Films that contain silicon: density of states near the Fermi level and work function

We calculated density of states near the Fermi level and work function for 7 films that contain silicon. The runs used SCAN in GPAW 26.7.0. Results are in the table. The crystal structures were relaxed beforehand with LDA.

| crystal | crystal structure | film | DOS within 0.2 eV of the Fermi level (states/eV per atom) | work function (eV) |
|---|---|---|---|---|
| Hf2Ti3Si5(010) | – | 10 Å, Hf at the surface | 0.489 | 3.477 |
| W3Si4Ge2(010) | C2/m | 9.1 Å | 0.505 | 4.423 |
| Zr2Ti3Si5(010) | – | 10 Å, Zr at the surface | 0.576 | 3.249 |
| Ta2V3Si10(001) | – | 10 Å, Ta at the surface | 0.589 | 3.905 |
| TiTaSi4(001) | – | 8 Å, Ta at the surface | 0.647 | 4.216 |
| TiSi2(001) | – | 8 Å, Ti at the surface | 0.694 | 3.773 |
| VSi2(001) | – | 10 Å, V at the surface | 0.736 | 4.212 |

The work function of W3Si4Ge2(010) is the largest in the set (4.423 eV). The work function of Zr2Ti3Si5(010) is the smallest (3.249 eV). The density of states near the Fermi level does not follow the work function in any clear way in this set. Grouped by whether they contain titanium: mean work function is 3.679 eV for the 4 that do and 4.180 eV for those that do not.